### Values of density and Poisson's ratio in crystals that contain oxygen

For 9 crystals that contain oxygen, we calculated the density and Poisson's ratio with SevenNet-0, using SevenNet 0.13.0. The results are collected in the table below.

```
crystal	structure	density (g/cm³)	Poisson's ratio
ZnSiO3	Ibam	3.25	0.389
Zn4S3O	P-43m	4.31	0.317
MgCd2NiO4	P3m1	5.30	0.396
LaLuTa2O8	P-1	8.54	0.322
YAlO3	R-3	4.69	0.324
Fe2TeSO8F2	C2	3.83	0.233
Sc2In4O9	Cm	6.21	0.379
TaVBi2O8	I-4m2	6.94	0.382
Y3AlO6	R3	4.96	0.300
```

We find no clear relation between the Poisson's ratio and the density in this table. For LaLuTa2O8 and YAlO3 the Poisson's ratio is nearly the same, 0.322 and 0.324, whereas the density differs clearly: 8.54 g/cm³ for LaLuTa2O8 and 4.69 g/cm³ for YAlO3.